# Computed isotopically pure lattice thermal conductivity at 300 K and Poisson's ratio of crystals of space group Imm2

Let's start with the table. It holds the isotopically pure lattice thermal conductivity at 300 K and Poisson's ratio of 9 crystals of space group Imm2, all computed with PBEsol in the unnamed code.

| crystal | lattice thermal conductivity at 300 K, single isotopes (W/(m K)) | Poisson's ratio |
|---|---|---|
| AgSi2P3 | 13 | 0.311 |
| AuSi2P3 | 8 | 0.307 |
| In3Sb2P | 10 | 0.294 |
| CuSi2P3 | 28 | 0.273 |
| AlGaInAs3 | 17 | 0.272 |
| Al5Sb3As2 | 28 | 0.270 |
| Al5As4P | 40 | 0.270 |
| AlGa2Sb2As | 22 | 0.256 |
| Ga5AsP4 | 44 | 0.241 |

The Poisson's ratio and the isotopically pure lattice thermal conductivity at 300 K mostly pull in opposite directions here. Where the Poisson's ratio is higher, the isotopically pure lattice thermal conductivity at 300 K is usually lower. CuSi2P3 and AlGa2Sb2As go against the trend. CuSi2P3 has the higher Poisson's ratio of the two (0.273 versus 0.256), but its isotopically pure lattice thermal conductivity at 300 K of 28 W/(m K) is higher than the 22 W/(m K) we get for AlGa2Sb2As. If you replace one element by the one below it in the same group, you might expect a steady trend in Poisson's ratio, but CuSi2P3 0.273, AgSi2P3 0.311, AuSi2P3 0.307 shows none. For AlGaInAs3 and Al5As4P the Poisson's ratio is almost equal, 0.272 versus 0.270. The isotopically pure lattice thermal conductivity at 300 K is not: 17 W/(m K) versus 40 W/(m K). Of all the crystals here, AgSi2P3 has the highest Poisson's ratio, at 0.311, and Ga5AsP4 has the lowest, at 0.241.